The density, volume per atom and minimum direct gap of crystals that contain vanadium

The following table contains the density, volume per atom and minimum direct gap of 6 crystals that contain vanadium. None of the values are measured. They were obtained from calculations with PBE+D3(BJ) in the unnamed plane-wave code. The mean atomic mass is derived from the composition given by the formula, not from any calculation.

```
crystal          mean atomic mass (u)  density (g/cm³)  volume per atom (Å³)  minimum direct gap (eV)
ScVCl8 (P2)                      37.9            2.531                 24.90                     0.63
V2Mo2O11 (R-3m)                  31.3            3.691                 14.09                     0.75
V2O5 (P-1)                       26.0            3.246                 13.29                     2.02
V2O5 (Pmmn)                      26.0            3.337                 12.93                     2.12
V2O5 (C2/m)                      26.0            3.642                 11.85                     1.53
V2O5 (P2_1/m)                    26.0            3.708                 11.63                     1.78
```

The minimum direct gap and the mean atomic mass tend to move in opposite directions: most crystals with a larger minimum direct gap have a lower mean atomic mass. The values of minimum direct gap span the interval between ScVCl8, at 0.63 eV, and V2O5 (Pmmn), at 2.12 eV.